**Screening of crystals that contain aluminium by band gap and volume per atom**

We ran r2SCAN+D3(BJ)-ATM calculations in the unnamed code for 10 crystals that contain aluminium. The table gives the resulting band gap and volume per atom for each of them. Keep in mind that these calculations say nothing about whether every crystal here can be made. Some are known only on paper.

| crystal | band gap (eV) | volume per atom (Å³) |
|---|---|---|
| LaLuAl2O6 (P4/mmm) | 3.7 | 10.2 |
| AlCuO2 (P3m1) | 0.0 | 10.9 |
| TaAlO4 (C2/m) | 4.7 | 11.7 |
| AlGaPN (P3m1) | 0.0 | 15.4 |
| TiAl2 (Cmmm) | 0.0 | 15.5 |
| Al4B4As3PN4 (P-6m2) | 0.4 | 15.6 |
| LiAl3 (Cu3Au type) | 0.0 | 15.8 |
| ZnAlPS (R3m) | 2.5 | 19.8 |
| Al2GaP3 (P3m1) | 1.9 | 20.3 |
| AlGaIn2AsP3 (Cm) | 1.3 | 23.2 |

Sorting by band gap leaves the volume per atom without a clear pattern. Of all the crystals, 3 contain oxygen. Their mean band gap is 2.8 eV, against 0.9 eV for the remaining ones.